Calculated band gaps for crystals that contain indium

This file holds band gaps for 13 crystals that contain indium. The values come from TPSS calculations run in VASP. The structures used here come from an earlier relaxation with PBEsol. Mean atomic mass comes from the chemical formula, not from the calculations.

```
crystal	band gap (eV)	mean atomic mass (u)
Sc2InN3 (P-3m1)	1.065	41.1
AlInP2 (P3m1)	1.565	50.9
AlGa2In2P5 (R3m)	1.079	55.1
YInN2 (C2/m)	0.609	57.9
GaInAsP (Pmm2)	0.462	72.6
GaIn2AsP2 (Imm2)	0.706	72.7
AlIn2SbP2 (I-4m2)	0.567	73.4
GaInSbP (Pmm2)	0.000	84.3
ZrHf6InN8 (Fm-3m)	0.000	86.8
InCuAg2 (P4/mmm)	0.000	98.5
KIn9CoNi (P-6m2)	0.000	99.2
GaIn2Sb2As (C2)	0.000	103.0
Ga4In3Sb7 (R3m)	0.000	105.4
```

Crystals with a larger band gap mostly have a lower mean atomic mass. There are exceptions. One exception is AlInP2. It has a larger band gap than Sc2InN3 (1.565 eV against 1.065 eV), but its mean atomic mass is higher (50.9 u against 41.1 u). 3 crystals in the table contain aluminium. Their mean band gap is 1.070 eV, against 0.284 eV for the rest.